### Calculated density of states near the Fermi level, density and mean nearest-neighbour distance of crystals that contain platinum

Below we give the density of states near the Fermi level, density and mean nearest-neighbour distance for 6 crystals that contain platinum, as calculated with r2SCAN in the unnamed code. We obtain the mean atomic mass from the chemical formula, not from the calculations.

<table>
<tr><th>crystal</th><th>structure</th><th>DOS within 0.2 eV of the Fermi level (states/eV per atom)</th><th>density (g/cm³)</th><th>mean nearest-neighbour distance (Å)</th><th>mean atomic mass (u)</th></tr>
<tr><td>PtRh</td><td>I4_1/amd</td><td>1.6</td><td>17.05</td><td>2.736</td><td>149.0</td></tr>
<tr><td>TiPtMo2</td><td>P4_2/mmc</td><td>1.2</td><td>11.60</td><td>2.563</td><td>108.7</td></tr>
<tr><td>NbPtMo2</td><td>P4_2/mmc</td><td>1.2</td><td>12.41</td><td>2.592</td><td>120.0</td></tr>
<tr><td>Pt2WMo5</td><td>P-4m2</td><td>0.9</td><td>14.11</td><td>2.564</td><td>131.7</td></tr>
<tr><td>Al3Pt</td><td>P6_3/mmc</td><td>0.4</td><td>7.27</td><td>2.510</td><td>69.0</td></tr>
<tr><td>NiPtGe2</td><td>Pmn2_1</td><td>0.3</td><td>11.05</td><td>2.423</td><td>99.8</td></tr>
</table>

The table spans density of states near the Fermi level values between 0.3 states/eV per atom, for NiPtGe2, and 1.6 states/eV per atom, for PtRh. The density of states near the Fermi level and the mean nearest-neighbour distance follow a common trend: where the density of states near the Fermi level is higher, the mean nearest-neighbour distance is usually larger too. One exception is TiPtMo2: its density of states near the Fermi level is higher than that of Pt2WMo5 (1.2 states/eV per atom against 0.9 states/eV per atom), yet its mean nearest-neighbour distance is smaller (2.563 Å against 2.564 Å).